**Computed mean nearest-neighbour distance and density for a set of crystals that contain carbon**

The 14 crystals that contain carbon below are listed with their mean nearest-neighbour distance and density, computed by r2SCAN in GPAW. Mean atomic mass: computed from the formula, independent of the calculations.

<table>
<tr><th>crystal</th><th>mean nearest-neighbour distance (Å)</th><th>density (g/cm³)</th><th>mean atomic mass (u)</th></tr>
<tr><td>W2C (Pbcn)</td><td>2.105</td><td>16.898</td><td>126.56</td></tr>
<tr><td>Ta6WC7 (C2/m)</td><td>2.210</td><td>14.589</td><td>96.69</td></tr>
<tr><td>HfTa4C5 (Immm)</td><td>2.234</td><td>14.064</td><td>96.23</td></tr>
<tr><td>VWC2 (P4/mmm)</td><td>2.130</td><td>11.020</td><td>64.70</td></tr>
<tr><td>Ta4SnPbC4 (P3m1)</td><td>2.171</td><td>10.967</td><td>109.78</td></tr>
<tr><td>GePb3C2 (P6_3mc)</td><td>2.372</td><td>8.781</td><td>119.71</td></tr>
<tr><td>TaSi2C3 (I-4m2)</td><td>1.938</td><td>6.473</td><td>45.53</td></tr>
<tr><td>NbVC2 (P-6)</td><td>2.064</td><td>6.379</td><td>41.97</td></tr>
<tr><td>Ge2Sn5C3 (P3m1)</td><td>2.284</td><td>6.252</td><td>77.48</td></tr>
<tr><td>Si2Ge5C5 (Pm)</td><td>1.892</td><td>5.015</td><td>39.95</td></tr>
<tr><td>Si3Ge7C2 (Cm)</td><td>2.195</td><td>4.701</td><td>51.39</td></tr>
<tr><td>Si2SnC (Pmm2)</td><td>2.211</td><td>4.481</td><td>46.72</td></tr>
<tr><td>Ti3AlC2 (P6_3/mmc)</td><td>2.231</td><td>4.246</td><td>32.43</td></tr>
<tr><td>Si7Sn2C (Cm)</td><td>2.240</td><td>3.669</td><td>44.60</td></tr>
</table>

- The density is highest for W2C and lowest for Si7Sn2C, at 16.898 g/cm³ and 3.669 g/cm³ respectively.
- Crystals with a higher density tend to have a higher mean atomic mass.
- A deviation: HfTa4C5 has density 14.064 g/cm³ and mean atomic mass 96.23 u, while GePb3C2 has density 8.781 g/cm³ and mean atomic mass 119.71 u. Although the density of HfTa4C5 is higher, its mean atomic mass is lower.
- Although its atoms are heavier, GePb3C2 is less dense than HfTa4C5. The reason is the volume per atom, which is 22.637 Å³ for GePb3C2 and 11.362 Å³ for HfTa4C5.
- Similar density does not imply similar mean atomic mass: VWC2 and Ta4SnPbC4 have values of density of 11.020 g/cm³ and 10.967 g/cm³, yet values of mean atomic mass of 64.70 u and 109.78 u.